Crystals of space group P-6m2 that contain tellurium: degree of spin polarisation near the Fermi level and mean nearest-neighbour distance

The table lists the degree of spin polarisation near the Fermi level and mean nearest-neighbour distance of 8 crystals of space group P-6m2 that contain tellurium, calculated with rev-vdW-DF2 in VASP.

\begin{tabular}{lrr}
\hline
crystal & degree of spin polarisation (\%) & mean nearest-neighbour distance (Å) \\
\hline
MnTeS & 58.94 & 2.46 \\
VCrTe2Se2 & 10.18 & 2.57 \\
VMoTe2Se2 & 19.50 & 2.62 \\
VPtTe2Se2 & 23.83 & 2.63 \\
VMnTe4 & 47.61 & 2.68 \\
TaFeTe4 & 18.30 & 2.71 \\
VMoTe4 & 24.99 & 2.72 \\
FeSbTe2S2 & 12.29 & 2.78 \\
\hline
\end{tabular}

With 2.78 Å, the mean nearest-neighbour distance of FeSbTe2S2 is the largest in the set. With 2.46 Å, that of MnTeS is the smallest. No clear relation between the degree of spin polarisation near the Fermi level and the mean nearest-neighbour distance is apparent in this table. The calculations give no information on the synthesizability of all of these crystals. Several exist only as computed structures.